## Computed electron affinity, band gap and ionisation energy for films that contain tellurium

This table lists the electron affinity, band gap and ionisation energy of 8 films that contain tellurium, calculated with PBE+D3 in GPAW. For the structures, we relied on a prior relaxation with PBE.

```
crystal           crystal structure    film  electron affinity (eV)  band gap (eV)  ionisation energy (eV)
CdHgTeSe(11-20)                 R3m   9.1 Å                    4.26          1.006                   5.263
CdTe(10-10)                wurtzite  12.1 Å                    4.07          1.250                   5.318
Ga2Te3(010)                      Cc  19.3 Å                    4.03          0.587                   4.621
CsKTe3(110)                  Cmc2_1  20.8 Å                    3.72          0.574                   4.291
Zn2TeSe(11-20)                 P3m1   8.4 Å                    3.70          1.852                   5.551
MgZnCdTe3(11-20)               P3m1   6.8 Å                    3.59          1.816                   5.406
Cd2TeSe(11-20)                 P3m1   4.5 Å                    3.59          2.136                   5.723
ZnCdTe2(11-20)                 P3m1   6.7 Å                    3.51          1.927                   5.439
```

The highest ionisation energy in the table belongs to Cd2TeSe(11-20), at 5.723 eV, and the lowest ionisation energy belongs to CsKTe3(110), at 4.291 eV. There is a general tendency here: the ionisation energy is mostly higher where the band gap is larger.

ZnCdTe2(11-20) and Zn2TeSe(11-20) go against the trend. With 1.927 eV against 1.852 eV, ZnCdTe2(11-20) has the larger band gap, yet its ionisation energy of 5.439 eV is lower than the 5.551 eV of Zn2TeSe(11-20). For the 5 crystals that contain cadmium, the mean ionisation energy comes to 5.430 eV. The remaining crystals average 4.821 eV.